Listed here are band gap and electron affinity for 10 films with (010) faces. They were obtained from calculations with Quantum ESPRESSO at the PBE level.

```
crystal            crystal structure                     film  band gap (eV)  electron affinity (eV)
La2YSc3In3N9(010)                  –   7 Å, La at the surface           1.23                     2.1
Al2GaAs3(010)                      –  12 Å, As at the surface           1.06                     4.1
Ti2N2O(010)                   Cmc2_1                    6.1 Å           2.06                     2.8
Si4SO7(010)                        –    9 Å, S at the surface           1.05                     5.0
LiLa2RuO6(010)                P2_1/c                    8.7 Å           0.49                     4.4
Ga2InN3(010)                    Imm2                   20.0 Å           0.74                     5.1
ScAl2InO6(010)                P2_1/c                    7.7 Å           1.61                     4.3
Na3Ag2F5(010)                   Immm                    9.7 Å           1.46                     3.6
TiGeO4(010)                     Cmmm                   16.3 Å           1.07                     6.5
CaF2(010)                       Pnma                    5.5 Å           6.75                     1.8
```

A larger band gap mostly goes with a smaller electron affinity in this set. A counterexample is TiGeO4(010) against LiLa2RuO6(010): its band gap is larger (1.07 eV against 0.49 eV), but its electron affinity of 6.5 eV is larger than the 4.4 eV of LiLa2RuO6(010). The band gap of Al2GaAs3(010) (1.06 eV) is close to that of TiGeO4(010) (1.07 eV), while their electron affinities differ markedly: 4.1 eV against 6.5 eV. Averaged over the 5 crystals that contain oxygen, the electron affinity is 4.6 eV, against 3.3 eV for the remaining crystals. In this table the electron affinity is largest for TiGeO4(010) and smallest for CaF2(010), with values of 6.5 eV and 1.8 eV.